The table lists the mean nearest-neighbour distance, effective electron mass and band gap of 7 crystals that contain nitrogen. The values were calculated with LDA in VASP.

```
crystal	structure	mean nearest-neighbour distance (Å)	electron mass (mₑ)	band gap (eV)
Nb3Ga3N8	P-6	1.88	0.9	0.5
YSc2InN4	I4/mmm	2.29	0.3	0.5
Sc2AlInN4	Pmmm	2.14	0.3	0.7
ScBN2	Pna2_1	1.68	0.9	1.7
MgZn3C4N8	R-3m	1.45	0.7	1.8
Mg3ZnC4N8	R-3m	1.46	0.6	2.3
BN	R3m	1.44	0.5	3.9
```

- The mean nearest-neighbour distance of MgZn3C4N8 and BN is nearly the same (1.45 Å and 1.44 Å). Their band gap values, 1.8 eV and 3.9 eV, are clearly apart.
- Most crystals with a larger mean nearest-neighbour distance show a smaller band gap.
- The tendency does not hold for Sc2AlInN4 and Nb3Ga3N8. The mean nearest-neighbour distance of Sc2AlInN4 is larger: 2.14 Å against 1.88 Å. But its band gap is larger: 0.7 eV against 0.5 eV.
- The 3 crystals that contain scandium have a mean band gap of 1.0 eV. The others have a mean of 2.1 eV.